# Shear modulus and elastic constant C12 in a set of crystals that contain gallium

Below are shear modulus and elastic constant C12 for 11 crystals that contain gallium. They come from calculations with PET-OMat-S+D3(BJ), carried out in UPET 0.3.1.

| crystal | structure | shear modulus (GPa) | C12 (GPa) |
|---|---|---|---|
| Sr2CaGa3Si3H3 | R3 | 47.14 | 36.55 |
| AlGaIn2As4 | P-4m2 | 29.79 | 27.28 |
| Al2GaSb2P | P3m1 | 31.48 | 39.31 |
| Ga5InSb3As3 | P3m1 | 29.81 | 39.86 |
| Ga3In2N5 | R3m | 78.96 | 88.08 |
| AlGa2In2P5 | R3m | 39.12 | 47.55 |
| GaIn3Te2S2 | P3m1 | 14.55 | 21.42 |
| Al6GaSbAs6 | R3m | 37.49 | 41.31 |
| Al6GaAs7 | I-4m2 | 39.74 | 29.01 |
| Al3Ga3AsP5 | P3m1 | 44.99 | 57.77 |
| Al2GaP3 | P3m1 | 48.48 | 54.51 |

In most pairs of crystals, the one with the higher shear modulus also has the higher elastic constant C12. The tendency does not hold for Sr2CaGa3Si3H3 and AlGa2In2P5. Although Sr2CaGa3Si3H3 has the higher shear modulus, 47.14 GPa compared with 39.12 GPa, its elastic constant C12 of 36.55 GPa is lower than the 47.55 GPa of AlGa2In2P5.